### Comparing crystals that contain rhodium by formation energy, density and volume per atom

For 10 crystals that contain rhodium we calculated the formation energy, density and volume per atom with PBE in CP2K, and the results are in the table below. The mean atomic mass is not a calculated result. It follows directly from the formula.

```
crystal     structure  formation energy (eV/atom)  density (g/cm³)  volume per atom (Å³)  mean atomic mass (u)
RhSn           P6/mmm                     -0.3351             9.05                  20.3                   111
NiPdRh4S8       F-43m                     -0.4463             5.72                  17.3                    60
YNi2Rh3          Cmmm                     -0.3184             9.02                  15.8                    86
Al5CuRh2           Pm                     -0.5073             5.84                  14.4                    51
RhIr3      Cu3Au type                      0.0012            19.68                  14.3                   170
Rh3Ir            Pmm2                      0.0325            14.56                  14.3                   125
Al2CuRh          P4mm                     -0.4941             6.49                  14.1                    55
RhRu             R-3m                      0.0476            12.04                  14.1                   102
Al2RhRu        P4/mmm                     -0.8729             7.91                  13.5                    64
Ni2Rh       CdI2 type                      0.0372             9.85                  12.4                    73
```

There is a rough trend that the density is higher where the formation energy is higher. NiPdRh4S8 and Al2RhRu go the other way. Although the formation energy of NiPdRh4S8 (-0.4463 eV/atom) is higher than that of Al2RhRu (-0.8729 eV/atom), the density of NiPdRh4S8 (5.72 g/cm³) is lower than that of Al2RhRu (7.91 g/cm³). Likewise, RhRu has the higher formation energy when set against RhIr3 (0.0476 eV/atom and 0.0012 eV/atom), yet its density is lower, with 12.04 g/cm³ for RhRu and 19.68 g/cm³ for RhIr3.